### Crystals that contain zinc, calculated band gaps

The 14 crystals that contain zinc in the table come with their band gaps. These are revPBE results from FLEUR. The geometries come from an earlier relaxation with r2SCAN. The column for mean atomic mass comes from the formula alone.

| crystal | mean atomic mass (u) | band gap (eV) |
|---|---|---|
| SrZn2Sb2 (P-3m1) | 92.4 | 0.00 |
| ZnCdIN (R3m) | 79.7 | 0.00 |
| SrZn2Ge2 (I4/mmm) | 72.7 | 0.00 |
| Mg2ZnCdSe4 (C2/m) | 67.8 | 0.57 |
| MgZnIN (R3m) | 57.6 | 0.00 |
| SrZn2P2 (P-3m1) | 56.1 | 0.89 |
| Mg2ZnCdSe2S2 (C2/m) | 56.1 | 0.69 |
| MgZn2 (cubic Laves) | 51.7 | 0.00 |
| SrZn2N2 (P-3m1) | 49.3 | 0.58 |
| MgZn (Pmma) | 44.8 | 0.00 |
| Mg2ZnCdS4 (C2/m) | 44.3 | 1.41 |
| MgZn4CdO6 (P2/m) | 41.2 | 0.77 |
| CaZnO2 (Cmmm) | 34.4 | 1.89 |
| MgZnO2 (Cmmm) | 30.4 | 2.21 |

The mean atomic mass and the band gap tend to move in opposite directions. Mg2ZnCdSe4 and MgZn2 go against this tendency. Mg2ZnCdSe4 has the higher mean atomic mass (67.8 u against 51.7 u), but its band gap is larger (0.57 eV against 0.00 eV). The mean atomic mass of MgZn (44.8 u) is close to that of Mg2ZnCdS4 (44.3 u). The band gap, however, is 0.00 eV for MgZn and 1.41 eV for Mg2ZnCdS4. Averaged over the 3 crystals that contain oxygen, the band gap is 1.62 eV. For the rest it is 0.38 eV.

revPBE tends to give band gaps that are too small compared with measurements.